**Computed mean nearest-neighbour distance, band gap and lattice parameter c for a set of crystals of space group Cm that contain phosphorus**

The table below lists the mean nearest-neighbour distance, band gap and lattice parameter c of 10 crystals of space group Cm that contain phosphorus. All values were calculated with PBE in ABINIT. Whether all of these crystals can be made is not something these calculations can tell. Some of them are known only on paper.

| crystal | mean nearest-neighbour distance (Å) | band gap (eV) | c (Å) |
|---|---|---|---|
| InP2N3 | 1.765 | 0.51 | 4.839 |
| GaB5P6 | 1.999 | 0.15 | 5.500 |
| Ga4AsP3 | 2.396 | 1.14 | 6.797 |
| Al4AsP3 | 2.393 | 1.50 | 6.809 |
| Al2GaInP4 | 2.404 | 1.26 | 6.863 |
| Al3InP4 | 2.403 | 1.68 | 6.865 |
| Ga3InP4 | 2.408 | 0.90 | 6.877 |
| Ga4SbAsP2 | 2.436 | 0.00 | 7.040 |
| GaIn3As2P2 | 2.523 | 0.00 | 7.322 |
| In4SbAsP2 | 2.626 | 0.00 | 7.587 |

In most cases, a larger mean nearest-neighbour distance goes together with a larger lattice parameter c. One exception: Ga4AsP3 has a larger mean nearest-neighbour distance than Al4AsP3 (2.396 Å against 2.393 Å), while the lattice parameter c of Ga4AsP3 is smaller (6.797 Å against 6.809 Å). The 5 crystals that contain arsenic have a mean lattice parameter c of 7.111 Å. For the others, the mean is 6.189 Å.